### Crystals of space group I-4m2: maximum zone-centre phonon frequency without LO shift, minimum optical phonon frequency and volume per atom

The table lists maximum zone-centre phonon frequency without LO shift, minimum optical phonon frequency and volume per atom for 9 crystals of space group I-4m2, calculated with SevenNet-0 in SevenNet 0.13.0.

```
crystal      max. phonon at Γ, no LO shift (cm⁻¹)  min. optical phonon at Γ (cm⁻¹)  volume per atom (Å³)
In2CuPSe2                                   285.2                             48.5                25.702
Ga2PbTe4                                    182.4                            -97.8                32.421
Si5Ge                                       399.1                            126.8                20.890
GeBi2Te4                                    101.8                            -60.5                34.480
Au2PdPbO4                                   449.1                           -219.7                14.702
YAgSO                                       385.9                           -217.4                18.196
La2Ti3PdO10                                 656.0                             47.1                12.637
Y2CuPSe2                                    272.0                             31.9                29.183
PbSb2Te4                                    100.1                            -89.8                36.488
```

Of all entries, PbSb2Te4 shows the largest volume per atom (36.488 Å³) and La2Ti3PdO10 the smallest (12.637 Å³). Maximum zone-centre phonon frequency without LO shift and volume per atom tend to move in opposite directions: where maximum zone-centre phonon frequency without LO shift is higher, volume per atom is usually smaller. Si5Ge and YAgSO go against this tendency. Si5Ge has the higher maximum zone-centre phonon frequency without LO shift (399.1 cm⁻¹ against 385.9 cm⁻¹), yet its volume per atom is larger: 20.890 Å³ against 18.196 Å³.

In the phonon frequency table, a negative value marks an imaginary frequency, so the structure is not stable as given.